Computed band gap, minimum optical phonon frequency and maximum zone-centre phonon frequency without LO shift of selected crystals of three elements

The following table gives calculated band gap, minimum optical phonon frequency and maximum zone-centre phonon frequency without LO shift for 6 crystals of three elements. The calculations used r2SCAN+rVV10 and were carried out with VASP.

```
crystal	band gap (eV)	min. optical phonon at Γ (cm⁻¹)	max. phonon at Γ, no LO shift (cm⁻¹)
GeSb2Te4 (R3m)	0.27	35.2	183
W2TeSe3 (P3m1)	0.94	21.5	302
Hf2Se3S (P3m1)	0.78	21.1	307
TaSnS4 (P-6m2)	0.00	-62.3	392
MgSnN2 (P3m1)	0.00	133.8	670
BSbAs2 (P-3m1)	0.00	-28.7	764
```

As a tendency, the band gap is smaller for crystals whose maximum zone-centre phonon frequency without LO shift is higher. The tendency does not hold for W2TeSe3 and GeSb2Te4. Although the maximum zone-centre phonon frequency without LO shift of W2TeSe3 is higher (302 cm⁻¹ compared with 183 cm⁻¹), its band gap, 0.94 eV, is larger than that of GeSb2Te4, 0.27 eV. Negative entries in the phonon frequency table stand for imaginary frequencies. Where these occur, the structure is not stable in this form.